# Calculated density, formation energy and volume per atom of crystals that contain carbon

MACE 0.3.16 calculations with MACE-MPA-0 supplied the density, formation energy and volume per atom of the 8 crystals that contain carbon tabulated below. The mean atomic mass is not a calculated result. It follows from the chemical formula.

\begin{tabular}{lrrrrr}
\hline
crystal & structure & density (g/cm³) & mean atomic mass (u) & formation energy (eV/atom) & volume per atom (Å³) \\
\hline
K4ZnSeC & R3m & 2.3 & 44.7 & 0.0230 & 32.15 \\
Si7C & Pm & 2.5 & 26.1 & 0.1593 & 17.53 \\
Cs2Rb2CuIrC4 & P3m1 & 4.5 & 74.1 & 0.1019 & 27.37 \\
Si5PbC6 & P3m1 & 4.9 & 35.0 & 0.1046 & 11.79 \\
NbVCS & R3m & 6.1 & 47.0 & -0.7003 & 12.85 \\
TaNbC2 & Ama2 & 10.5 & 74.5 & -0.2279 & 11.73 \\
SrYIr4C4 & F222 & 11.6 & 99.3 & 0.0162 & 14.23 \\
Ta3NbC4 & P4/mmm & 12.6 & 85.5 & -0.6164 & 11.25 \\
\hline
\end{tabular}

- The volume per atom ranges from 11.25 Å³ for Ta3NbC4 to 32.15 Å³ for K4ZnSeC.
- A larger volume per atom goes, on the whole, with a lower density.
- Against the trend, SrYIr4C4 combines a larger volume per atom than Si5PbC6 (14.23 Å³ versus 11.79 Å³) with a higher density (11.6 g/cm³ versus 4.9 g/cm³).
- Density is mean atomic mass over volume per atom. For SrYIr4C4 the volume per atom is larger than for Si5PbC6, but the mean atomic mass, 99.3 u against 35.0 u, is larger by more, so SrYIr4C4 ends up denser.
- Split by whether they contain niobium, the crystals give mean volumes per atom of 11.94 Å³ for the 3 that do and 20.61 Å³ for the others.